## Crystals of space group R-3m that contain tellurium: density, lattice parameter a and formation energy

The table below lists the density, lattice parameter a and formation energy of 10 crystals of space group R-3m that contain tellurium, calculated with PBE in CP2K 2026.2.

```
crystal,density (g/cm³),a (Å),formation energy (eV/atom)
SnPbTe2,6.999,4.60,-0.358
HgPbTe2,8.531,4.52,-0.189
GeSb2Te4,6.362,4.35,-0.001
Mg2TeS,3.804,4.00,-0.997
Y4Te2Se,5.622,4.09,-1.250
Al4Te3,4.678,4.08,-0.120
ZnPbTe2,7.379,4.35,-0.269
SrHgTe2,6.637,4.61,-0.808
CdPbTe2,7.395,4.51,-0.353
Ge2TeSe,5.830,4.14,-0.160
```

The lattice parameter a ranges from 4.00 Å for Mg2TeS up to 4.61 Å for SrHgTe2. The lattice parameter a mostly rises along with the density. CdPbTe2 does not fit this tendency. Its density is higher than that of SrHgTe2 (7.395 g/cm³ against 6.637 g/cm³), yet its lattice parameter a is smaller (4.51 Å against 4.61 Å).